The density, mean nearest-neighbour distance and formation energy shown below for 15 crystals that contain silicon were calculated with MACE-MPA-0, with every run done in MACE 0.3.16.

| crystal | structure | density (g/cm³) | mean nearest-neighbour distance (Å) | formation energy (eV/atom) |
|---|---|---|---|---|
| Ni2PdPt3Si3 | Amm2 | 11.9 | 2.395 | -0.5611 |
| Zr2VRu3Si3 | Amm2 | 7.5 | 2.530 | -0.8081 |
| BaNi2SiPb | I4mm | 7.2 | 2.584 | -0.3014 |
| CoPdPt2Si8 | R-3m | 7.0 | 2.425 | -0.3612 |
| Ti3Co3SiGe2 | P-6 | 6.7 | 2.423 | -0.6637 |
| ThSi | P6_3/mmc | 6.7 | 2.898 | -0.1831 |
| ZrCoNi5Si6 | Cmm2 | 6.4 | 2.381 | -0.5823 |
| HfSi4GeN8 | I-4 | 5.1 | 1.776 | -0.8848 |
| Zr2Si3GeN8 | C2/m | 5.0 | 1.888 | -0.6919 |
| Zr2TiNbSi8 | Pmm2 | 4.8 | 2.545 | -0.5642 |
| FeSi3 | Fm-3m | 4.8 | 2.515 | 0.2679 |
| Mg2Cu2SiGeO8 | Imm2 | 4.7 | 1.822 | -1.9846 |
| SiSn | P-3m1 | 4.4 | 2.559 | 0.1495 |
| TiSi3O8 | Immm | 4.1 | 1.798 | -2.8318 |
| ScInSi2O7 | C2/m | 4.1 | 1.729 | -2.8685 |

At the two ends of the formation energy range stand FeSi3, at the top with 0.2679 eV/atom, and ScInSi2O7, at the bottom with -2.8685 eV/atom. There is a general trend for the mean nearest-neighbour distance and the formation energy to rise together, although it does not hold for every crystal.

Zr2VRu3Si3 goes against the trend when set beside Ni2PdPt3Si3. Its mean nearest-neighbour distance is larger, 2.530 Å against 2.395 Å, while its formation energy is lower, -0.8081 eV/atom against -0.5611 eV/atom. BaNi2SiPb and FeSi3 also go against the tendency: BaNi2SiPb has the larger mean nearest-neighbour distance (2.584 Å against 2.515 Å), yet its formation energy is lower than that of FeSi3 (-0.3014 eV/atom against 0.2679 eV/atom).